**Data set of crystals of space group Pmmm that contain oxygen with mean nearest-neighbour distance, band gap and density**

The data set covers 10 crystals of space group Pmmm that contain oxygen. For each of them it gives the mean nearest-neighbour distance, band gap and density, calculated with PBEsol using Quantum ESPRESSO.

<table>
<tr><th>crystal</th><th>mean nearest-neighbour distance (Å)</th><th>band gap (eV)</th><th>density (g/cm³)</th></tr>
<tr><td>BaMgZrHfO6</td><td>2.217</td><td>2.032</td><td>6.315</td></tr>
<tr><td>HfTiW2O8</td><td>1.982</td><td>0.000</td><td>8.847</td></tr>
<tr><td>BaCaZrHfO6</td><td>2.224</td><td>3.397</td><td>6.442</td></tr>
<tr><td>SrCaCo2O5</td><td>1.983</td><td>0.000</td><td>5.215</td></tr>
<tr><td>Zr3HfO8</td><td>2.186</td><td>3.378</td><td>7.444</td></tr>
<tr><td>BaSrZrHfO6</td><td>2.239</td><td>3.424</td><td>6.883</td></tr>
<tr><td>NbV3O8</td><td>1.934</td><td>0.000</td><td>5.055</td></tr>
<tr><td>SrCaZrPtO6</td><td>2.150</td><td>0.000</td><td>6.515</td></tr>
<tr><td>SrMgHfTiO6</td><td>2.117</td><td>2.106</td><td>5.782</td></tr>
<tr><td>ZrTi3O8</td><td>1.964</td><td>1.831</td><td>4.582</td></tr>
</table>

A larger band gap usually goes with a larger mean nearest-neighbour distance in this table, with some exceptions. Not every pair follows this. ZrTi3O8 has a larger band gap than SrCaZrPtO6, 1.831 eV against 0.000 eV, yet its mean nearest-neighbour distance is smaller: 1.964 Å against 2.150 Å. A single element is replaced by the next heavier one from the same group in this series, and the band gap grows each time: BaMgZrHfO6 2.032 eV, BaCaZrHfO6 3.397 eV, BaSrZrHfO6 3.424 eV.

With PBEsol, calculated band gaps usually come out smaller than measured values.